Below are the volume per atom, formation energy and density of 9 crystals of space group P3m1, all calculated with optB86b-vdW in VASP 6.6.1.

| crystal | volume per atom (Å³) | formation energy (eV/atom) | density (g/cm³) |
|---|---|---|---|
| HgGeS | 25.5 | -0.226 | 6.635 |
| VMoC | 11.6 | -0.362 | 7.584 |
| Zr3Mo3C2N4 | 11.3 | -0.791 | 7.823 |
| Hf3Mo3C2N4 | 11.1 | -0.819 | 11.222 |
| GePb2C | 24.4 | 0.967 | 8.488 |
| Ge7Sn | 25.3 | 0.034 | 5.139 |
| Ga4Te2SeS | 26.7 | -0.441 | 5.013 |
| BeCdSeS | 21.0 | -0.646 | 4.601 |
| Ti3Mo3C2N4 | 10.0 | -0.934 | 7.051 |

Ga4Te2SeS has the largest volume per atom in the table, at 26.7 Å³, and Ti3Mo3C2N4 the smallest, at 10.0 Å³. Where the volume per atom is larger, the formation energy tends to be higher too. Against this, Ga4Te2SeS has a larger volume per atom than GePb2C (26.7 Å³ against 24.4 Å³), while its formation energy is lower: -0.441 eV/atom against 0.967 eV/atom. There is no steady trend in the volume per atom down the group in Ti3Mo3C2N4 10.0 Å³, Zr3Mo3C2N4 11.3 Å³, Hf3Mo3C2N4 11.1 Å³.